Computed band gaps of crystals that contain magnesium

Here we list band gaps for 15 crystals that contain magnesium. The calculations used r2SCAN+rVV10 and were run in VASP 6.6.1. Structure relaxation was done with rev-vdW-DF2 prior to the calculations listed here. The column for mean atomic mass is taken from the formula. No calculation was needed for it.

<table>
<tr><th>crystal</th><th>mean atomic mass (u)</th><th>band gap (eV)</th></tr>
<tr><td>Mg2CdPbO4 (P4mm)</td><td>54.03</td><td>0.50</td></tr>
<tr><td>MgSnS3 (R3m)</td><td>47.84</td><td>0.00</td></tr>
<tr><td>MgSn2O3 (P4/nmm)</td><td>51.62</td><td>1.32</td></tr>
<tr><td>MgI2 (CdI2 type)</td><td>92.70</td><td>4.00</td></tr>
<tr><td>Mg3GeO4 (C2/m)</td><td>26.19</td><td>2.03</td></tr>
<tr><td>MgSnO2 (Pm)</td><td>43.75</td><td>1.47</td></tr>
<tr><td>MgCdSe2 (P4mm)</td><td>73.66</td><td>0.00</td></tr>
<tr><td>Mg2Pb2Te2SeS (P4mm)</td><td>103.66</td><td>0.00</td></tr>
<tr><td>MgCuS2 (P4mm)</td><td>37.99</td><td>0.00</td></tr>
<tr><td>MgGeSn2O4 (Cm)</td><td>49.79</td><td>1.21</td></tr>
<tr><td>MgGe2SnO4 (Cm)</td><td>44.03</td><td>1.46</td></tr>
<tr><td>MgCuO2 (P4mm)</td><td>29.96</td><td>0.00</td></tr>
<tr><td>MgO (P4/mmm)</td><td>20.15</td><td>2.22</td></tr>
<tr><td>MgP2H8 (P-3m1)</td><td>8.57</td><td>0.00</td></tr>
<tr><td>MgGeO2 (P4mm)</td><td>32.23</td><td>1.72</td></tr>
</table>

The mean atomic mass does not follow the band gap in any clear way in these data. Mean band gap: 0.00 eV for the 3 crystals that contain sulfur, 1.33 eV for the others.